**Films that contain magnesium: minimum direct gap and surface energy**

This brief covers 10 films that contain magnesium. The minimum direct gap and surface energy in the table come from my PBE calculations in VASP.

| crystal | crystal structure | film | minimum direct gap (eV) | surface energy (J/m²) |
|---|---|---|---|---|
| MgHg4S5(11-20) | R3m | 8.4 Å | 1.0 | 0.21 |
| NaMgAs(001) | P4/nmm | 21.6 Å | 1.0 | 0.26 |
| MgZn2SeS2(11-20) | P3m1 | 4.0 Å | 2.8 | 0.28 |
| Mg3P2(111) | Pn-3m | 3.5 Å | 1.2 | 0.53 |
| MgSnO2(100) | P4/nmm | 9.3 Å | 1.2 | 0.62 |
| MgTe2(111) | Pa-3 | 12.3 Å | 0.7 | 0.64 |
| MgH2(001) | rutile | 9.0 Å | 4.1 | 0.68 |
| CaMgGe(110) | half-Heusler | 19.2 Å | 0.6 | 0.70 |
| MgZn3Cd2O6(100) | C2 | 10.1 Å | 1.0 | 0.79 |
| MgAl2C2(10-11) | P-3m1 | 7.9 Å | 1.6 | 1.45 |

I find the largest minimum direct gap for MgH2(001) (4.1 eV) and the smallest for CaMgGe(110) (0.6 eV). Sorting by surface energy does not bring the minimum direct gap into any recognisable order.